Band gap and energy above the bulk for a set of sheets that contain indium

For 12 sheets that contain indium, we calculated the band gap and energy above the bulk with rev-vdW-DF2, using VASP. The results are collected in the table.

| crystal | form | band gap (eV) | energy above the bulk (J/m²) |
|---|---|---|---|
| InBr3 | single layer | 2.805 | 0.186 |
| Cr3InCl4O4 | 2 layers | 0.719 | 0.217 |
| Ga3In3Te2Se4 | 2 layers | 0.873 | 0.254 |
| Ga2InSe3 | single layer | 1.568 | 0.254 |
| InS | 2 layers | 1.286 | 0.258 |
| In4Te2SeS | 2 layers | 0.580 | 0.264 |
| In2BrCl | 2 layers | 1.452 | 0.314 |
| InI | 3 layers | 1.525 | 0.358 |
| GaInTeSe | 3 layers | 0.462 | 0.378 |
| MnInPCl | 2 layers | 0.000 | 0.391 |
| In2Te3 | 2 layers | 0.000 | 0.409 |
| VInGeC | single layer | 0.000 | 0.513 |

The energy above the bulk and the band gap tend to move in opposite directions in this table, although not every pair of crystals follows the pattern. Not every pair fits. Take InI (energy above the bulk 0.358 J/m², band gap 1.525 eV) and Cr3InCl4O4 (energy above the bulk 0.217 J/m², band gap 0.719 eV): InI has the higher energy above the bulk, yet its band gap is larger.